**Table of band gaps for crystals of space group P6_3/mmc**

We calculate the band gaps of 10 crystals of space group P6_3/mmc with HSE06, using VASP 6.6.1, and collect the results in the table below. The crystal structures were relaxed with PBE+D3(BJ) before these calculations. The column with the mean atomic mass follows from the formula and does not depend on the calculations.

\begin{tabular}{lrr}
\hline
crystal & band gap (eV) & mean atomic mass (u) \\
\hline
InTe & 0.8 & 121 \\
CdO & 1.0 & 64 \\
SiC & 1.6 & 20 \\
BiI & 0.0 & 168 \\
GeC & 1.5 & 42 \\
RuSe2 & 0.0 & 86 \\
GaS & 2.3 & 51 \\
TaSe2 & 0.0 & 113 \\
MoSe2 & 1.2 & 85 \\
ZnSe2 & 0.0 & 74 \\
\hline
\end{tabular}

As the mean atomic mass rises, the band gap tends to fall. The tendency breaks for InTe and ZnSe2. With 121 u against 74 u, the mean atomic mass of InTe is higher, yet its band gap (0.8 eV) is larger than that of ZnSe2 (0.0 eV). Averaged over the 4 crystals that contain selenium, the band gap comes to 0.3 eV. The other crystals give a mean of 1.2 eV.